For 17 crystals that contain aluminium, we calculated the estimated Vickers hardness, minimum direct gap and maximum zone-centre phonon frequency without LO shift with PBEsol, using VASP 6.6.1. The results are collected in the table below.

| crystal | structure | estimated Vickers hardness (GPa) | minimum direct gap (eV) | max. phonon at Γ, no LO shift (cm⁻¹) |
|---|---|---|---|---|
| Al2Ga3InN6 | R3 | 15.0 | 1.98 | 719.73 |
| AlB3P4 | P-43m | 15.4 | 0.83 | 697.97 |
| Al4GaAs3N2 | I-4m2 | 7.7 | 0.98 | 512.52 |
| Al8As5P3 | Pm | 6.3 | 1.24 | 434.43 |
| Al2InSbP2 | Cm | 5.3 | 1.00 | 431.84 |
| Al2In3P5 | I-4m2 | 5.5 | 1.21 | 423.07 |
| Al2GaIn3As3P3 | Cm | 5.4 | 0.94 | 411.89 |
| Al4SbAs2P | Cm | 5.6 | 0.90 | 407.00 |
| Al4SbAsP2 | P-42m | 5.8 | 0.45 | 394.75 |
| Al8SbAs7 | Pmm2 | 5.7 | 0.92 | 377.96 |
| GaAl3As4 | R3m | 6.1 | 1.15 | 375.97 |
| Al8SbAs7 | Pm | 5.5 | 1.17 | 369.79 |
| Al2SbAs | P-4m2 | 5.0 | 0.62 | 354.89 |
| Al3SbAs2 | Imm2 | 5.3 | 0.97 | 350.45 |
| Al2GaIn3Sb6 | P-4m2 | 3.7 | 0.19 | 314.22 |
| GaAlSb2 | I-42d | 4.5 | 0.73 | 313.23 |
| Al4GaSb5 | I-4 | 4.4 | 1.15 | 311.43 |

As a rule, though not a strict one, the estimated Vickers hardness increases along with the maximum zone-centre phonon frequency without LO shift. Compare Al2InSbP2 and GaAl3As4. Al2InSbP2 has the higher maximum zone-centre phonon frequency without LO shift, 431.84 cm⁻¹ against 375.97 cm⁻¹, yet the estimated Vickers hardness of Al2InSbP2, at 5.3 GPa, is lower than the 6.1 GPa of GaAl3As4. The estimated Vickers hardness is highest for AlB3P4 (15.4 GPa) and lowest for Al2GaIn3Sb6 (3.7 GPa). Splitting the table, we find a mean estimated Vickers hardness of 5.1 GPa for the 10 crystals that contain antimony and of 8.8 GPa for all others.